The table below lists the substitution energy and distance to the site's neighbours of 13 chlorine-doped crystals that contain oxygen, all calculated with PBEsol in the unnamed plane-wave code.

```
crystal    crystal structure                      defect  substitution energy (eV)  mean distance to neighbours (Å)
Mg2SiO4                P-3m1  Cl-doped, cell of 42 atoms                     5.364                             2.34
MgCr2O4             I4_1/amd  Cl-doped, cell of 28 atoms                     4.315                             2.37
La3GaO                 Pm-3m  Cl-doped, cell of 40 atoms                     4.199                             2.64
Ba2ZrTiO6              Fm-3m  Cl-doped, cell of 40 atoms                     3.802                             2.34
Ca2GeO4               P2_1/c  Cl-doped, cell of 28 atoms                     3.559                             2.63
MnHO2                 P2_1/c  Cl-doped, cell of 32 atoms                     3.067                             1.84
GeNi2O4               spinel  Cl-doped, cell of 56 atoms                     3.004                             2.26
Ni3TeO6                   R3  Cl-doped, cell of 40 atoms                     2.392                             2.28
GeTe2O6               P2_1/c  Cl-doped, cell of 36 atoms                     2.365                             2.61
Sr2RuO4               I4/mmm  Cl-doped, cell of 35 atoms                     1.473                             2.40
NiS2O8                    R3  Cl-doped, cell of 33 atoms                     0.486                             2.02
Sc2SeO2               I4/mmm  Cl-doped, cell of 25 atoms                    -0.221                             3.31
Th2SbIO2                P4mm  Cl-doped, cell of 24 atoms                    -0.901                             3.34
```

Taken side by side, the distance to the site's neighbours and the substitution energy of these crystals scatter without a clear pattern. The substitution energy spans the range from -0.901 eV for Cl-doped Th2SbIO2 to 5.364 eV for Cl-doped Mg2SiO4. The distance to the site's neighbours of Cl-doped MgCr2O4 (2.37 Å) is very close to that of Cl-doped Sr2RuO4 (2.40 Å), while the substitution energy is clearly different: 4.315 eV for Cl-doped MgCr2O4 and 1.473 eV for Cl-doped Sr2RuO4. All defects here carry no charge. Their energies are given for atoms exchanged with the pure elements.